### Computed band gap, ionisation energy and electron affinity: films with (100) faces that contain germanium

We calculated the band gap, ionisation energy and electron affinity for 9 films with (100) faces that contain germanium and collected the results in the table below. The method was LDA, and the program was CP2K 2026.2.

<table>
<tr><th>crystal</th><th>crystal structure</th><th>film</th><th>band gap (eV)</th><th>ionisation energy (eV)</th><th>electron affinity (eV)</th></tr>
<tr><td>SiGeO4(100)</td><td>P-42_1m</td><td>6.5 Å</td><td>3.24</td><td>8.87</td><td>5.632</td></tr>
<tr><td>GeSnTe2(100)</td><td>–</td><td>12 Å, Sn at the surface</td><td>0.27</td><td>4.09</td><td>3.817</td></tr>
<tr><td>Si3Ge(100)</td><td>Pmn2_1</td><td>5.8 Å, H-capped</td><td>1.47</td><td>4.68</td><td>3.213</td></tr>
<tr><td>Si2Ge2SnC(100)</td><td>Imm2</td><td>3.6 Å</td><td>0.93</td><td>4.99</td><td>4.057</td></tr>
<tr><td>MgZnGe3O8(100)</td><td>–</td><td>10 Å, Zn at the surface</td><td>3.20</td><td>7.24</td><td>4.047</td></tr>
<tr><td>Sc2GeTe2Se2(100)</td><td>Imm2</td><td>5.6 Å</td><td>0.47</td><td>4.89</td><td>4.413</td></tr>
<tr><td>GeSn(100)</td><td>Pmma</td><td>10.8 Å, H-capped</td><td>0.59</td><td>4.21</td><td>3.622</td></tr>
<tr><td>Sc2GeTe3Se(100)</td><td>Imm2</td><td>8.6 Å</td><td>0.31</td><td>4.82</td><td>4.501</td></tr>
<tr><td>Sc2GeTe4(100)</td><td>I-4m2</td><td>5.8 Å</td><td>0.63</td><td>5.15</td><td>4.516</td></tr>
</table>

Of all the crystals, SiGeO4(100) had the largest electron affinity (5.632 eV), while Si3Ge(100) had the smallest (3.213 eV). When we sorted the crystals by electron affinity, the ionisation energy mostly rose along with it: where the electron affinity was larger, the ionisation energy was usually higher too. The trend breaks for Sc2GeTe3Se(100) and MgZnGe3O8(100). Although the electron affinity of Sc2GeTe3Se(100) is larger (4.501 eV, compared with 4.047 eV for MgZnGe3O8(100)), the ionisation energy of Sc2GeTe3Se(100) is lower (4.82 eV, compared with 7.24 eV).